The following table collects band gaps for 10 crystals that contain hafnium. These are calculated values, obtained with LDA using GPAW with local orbitals. These calculations start from structures that had been relaxed with r2SCAN+D3(BJ), not with the method used for the values themselves. Unlike the other columns, the mean atomic mass does not come from the calculations but from the formula of each crystal.

```
crystal	band gap (eV)	mean atomic mass (u)
HfTe2 (CdI2 type)	0.0	145
HfSnTe2Se2 (Pm)	0.0	118
HfTaSe4 (P-3m1)	0.0	113
HfPtSe2S2 (Pm)	0.5	99
ZrHfSe3S (Cm)	0.3	90
HfTiSe2S2 (P2/m)	0.0	75
HfSnS4 (P2/m)	0.0	71
HfCl4 (P2/c)	3.7	64
Zr3HfS8 (C2/m)	0.7	59
ZrHfCl8 (P2)	3.4	55
```

- The mean atomic mass and the band gap tend to move in opposite directions: where the mean atomic mass is higher, the band gap is mostly smaller.
- An exception is HfPtSe2S2. Its mean atomic mass (99 u) is higher than that of HfSnS4 (71 u), while its band gap (0.5 eV) is larger than that of HfSnS4 (0.0 eV).
- On average, the band gap is 0.2 eV for the 5 crystals that contain selenium and 1.6 eV for the rest.